Computed ionisation energy and minimum direct gap for films with (10-11) faces

Each of the 9 films with (10-11) faces in the table was calculated with PBEsol using VASP, and the columns give their ionisation energy and minimum direct gap.

```
crystal          crystal structure                     film  ionisation energy (eV)  minimum direct gap (eV)
Sn(10-11)                 P6_3/mmc          8.8 Å, H-capped                     4.6                      0.6
CdTiO3(10-11)                  R-3                   17.3 Å                     6.2                      2.9
Al2O3(10-11)                  R-3c                    5.9 Å                     8.2                      5.0
Si6SeO11(10-11)                  –  14 Å, Se at the surface                     6.1                      1.4
SiO2(10-11)                      –   14 Å, O at the surface                     7.0                      2.2
TiO2(10-11)                 P3_121                    3.9 Å                     7.5                      2.7
Ge2Sn(10-11)                 P-3m1          6.9 Å, H-capped                     4.5                      0.3
SiSn(10-11)                   R-3m          3.6 Å, H-capped                     5.2                      1.5
Ge(10-11)                 P6_3/mmc         10.7 Å, H-capped                     4.4                      0.6
```

Of the crystals listed, Al2O3(10-11) has the largest minimum direct gap, 5.0 eV, and Ge2Sn(10-11) the smallest, 0.3 eV. As a rule, though not always, a crystal with a higher ionisation energy also has a larger minimum direct gap. Si6SeO11(10-11) and SiSn(10-11) show that the rule can fail. The ionisation energy is higher for Si6SeO11(10-11) (6.1 eV) than for SiSn(10-11) (5.2 eV), whereas the minimum direct gap is smaller for Si6SeO11(10-11) (1.4 eV) than for SiSn(10-11) (1.5 eV).